For 6 phosphorus-doped crystals that contain oxygen we computed the maximum gap near the Fermi level and maximum atomic spin moment at the HSE06 level in the unnamed plane-wave code. The results are given in the following table. All calculations start from structures relaxed with PBEsol.

```
crystal     crystal structure                     defect  max. gap near the Fermi level (eV)  max. spin moment of an atom (μB)
CdSO4                  Pmn2_1  P-doped, cell of 24 atoms                               2.600                               0.3
HfTiO4                 P2_1/m  P-doped, cell of 48 atoms                               1.864                               0.4
LuScSi2O7                  C2  P-doped, cell of 33 atoms                               2.817                               0.3
La3FeO6                    R3  P-doped, cell of 30 atoms                               1.477                               3.9
La5YO9                     Cm  P-doped, cell of 30 atoms                               2.386                               0.5
TiSiGeSnO8               Imm2  P-doped, cell of 36 atoms                               2.031                               0.4
```

Broadly speaking, the crystals whose maximum gap near the Fermi level is larger are the ones whose maximum atomic spin moment is smaller. The trend does not hold for P-doped La5YO9 and P-doped HfTiO4. The maximum gap near the Fermi level is 2.386 eV for P-doped La5YO9 and 1.864 eV for P-doped HfTiO4, while the maximum atomic spin moment is 0.5 μB for P-doped La5YO9, which is larger than the 0.4 μB of P-doped HfTiO4.